Using GPAW 26.7.0 with LDA, minimum direct gap and ionisation energy were calculated for 10 films that contain tellurium. The table gives the results. Structures used here were first relaxed at the HSE06 level.

| crystal | crystal structure | film | minimum direct gap (eV) | ionisation energy (eV) |
|---|---|---|---|---|
| Sn2Te5(100) | C2/m | 17.5 Å | 0.7 | 4.766 |
| In2GeTe(110) | I-42d | 6.8 Å | 0.5 | 4.780 |
| Ga2GeTe(110) | I-42d | 8.4 Å | 0.9 | 4.833 |
| Pb3TeSe2(110) | P2/m | 7.6 Å | 0.8 | 4.871 |
| Ag2SnTe2Se(010) | Cmc2_1 | 20.1 Å | 0.2 | 5.102 |
| ZnAlSbTe(11-20) | R3m | 8.7 Å | 1.7 | 5.193 |
| Zn2BeTeSe2(11-20) | P3m1 | 9.9 Å | 1.7 | 5.774 |
| Sc2TeS2(010) | Immm | 5.1 Å | 1.8 | 5.863 |
| TeO2(100) | P2_12_12_1 | 10.7 Å | 2.8 | 6.925 |
| SrGeTeO6(11-20) | P312 | 7.6 Å | 1.7 | 6.974 |

The ionisation energy ranges from 4.766 eV for Sn2Te5(100) to 6.974 eV for SrGeTeO6(11-20). Sorting by minimum direct gap puts the crystals roughly, but not strictly, in order of rising ionisation energy. Not every pair fits. Sn2Te5(100) has 0.7 eV for the minimum direct gap and Ag2SnTe2Se(010) has 0.2 eV, but the ionisation energy of Sn2Te5(100) (4.766 eV) is lower than that of Ag2SnTe2Se(010) (5.102 eV).